**Point defects in crystals that contain aluminium: outward shift of the neighbours and maximum atomic spin moment**

Calculated with r2SCAN in VASP 6.6.1, the outward shift of the neighbours and maximum atomic spin moment of 7 point defects in crystals that contain aluminium are listed here.

| crystal | crystal structure | defect | mean outward shift of neighbours (Å) | max. spin moment of an atom (μB) |
|---|---|---|---|---|
| AlInAsP | P3m1 | Al-on-P antisite (next to 3 Al and 1 In), cell of 36 atoms | 0.15 | 0.164 |
| Al2O3 | R-3 | Al vacancy (site 3 of 3), cell of 39 atoms | 0.13 | 0.576 |
| Zn2AlGa3O8 | R-3m | Zn vacancy, cell of 27 atoms | 0.10 | 0.516 |
| GaAlP2 | P3m1 | P vacancy (next to 3 Al and 1 Ga), cell of 35 atoms | -0.15 | 0.209 |
| Al4SbAs2P | Pm | P vacancy, cell of 31 atoms | -0.16 | 0.091 |
| Al4Sb2AsP | R3m | Sb vacancy (site 1 of 2), cell of 31 atoms | -0.23 | 0.080 |
| Al2SbAs | R3m | Al vacancy (next to 1 As and 3 Sb), cell of 27 atoms | -0.29 | 0.117 |

Maximum atomic spin moment and outward shift of the neighbours tend to rise together in this table. An exception is the Zn vacancy in Zn2AlGa3O8. Its maximum atomic spin moment, 0.516 μB, is larger than that of the Al-on-P antisite in AlInAsP, 0.164 μB, but its outward shift of the neighbours, 0.10 Å, is smaller than the 0.15 Å of the Al-on-P antisite in AlInAsP.